**Table of maximum atomic spin moment and work function for films with (0001) faces that contain ruthenium**

Listed here are 7 films with (0001) faces that contain ruthenium and their maximum atomic spin moment and work function, each value calculated by Quantum ESPRESSO 7.5 with PBEsol.

<table>
<tr><th>crystal</th><th>crystal structure</th><th>film</th><th>max. spin moment of an atom (μB)</th><th>work function (eV)</th></tr>
<tr><td>Co3Ru(0001)</td><td>P6_3/mmc</td><td>4.0 Å</td><td>1.641</td><td>5.12</td></tr>
<tr><td>Co2Ru(0001)</td><td>CdI2 type</td><td>12.2 Å</td><td>1.656</td><td>5.12</td></tr>
<tr><td>CoRu(0001)</td><td>–</td><td>8 Å, Co at the surface</td><td>1.742</td><td>4.77</td></tr>
<tr><td>CoIrRu(0001)</td><td>–</td><td>13 Å, Co at the surface</td><td>1.881</td><td>4.96</td></tr>
<tr><td>FeRu(0001)</td><td>–</td><td>8 Å, Fe at the surface</td><td>2.560</td><td>4.58</td></tr>
<tr><td>FeRu2(0001)</td><td>–</td><td>13 Å, Fe at the surface</td><td>2.660</td><td>4.59</td></tr>
<tr><td>FeIrRu(0001)</td><td>–</td><td>13 Å, Fe at the surface</td><td>2.766</td><td>4.70</td></tr>
</table>

Maximum atomic spin moment is largest for FeIrRu(0001) (2.766 μB) and smallest for Co3Ru(0001) (1.641 μB). On the whole, work function runs against maximum atomic spin moment: the larger the maximum atomic spin moment, the smaller the work function, with exceptions. Compare FeIrRu(0001) and FeRu(0001). FeIrRu(0001) has a larger maximum atomic spin moment (2.766 μB vs 2.560 μB), but its work function is larger: 4.70 eV vs 4.58 eV. The 3 crystals that contain iron have a mean maximum atomic spin moment of 2.662 μB, the rest 1.730 μB.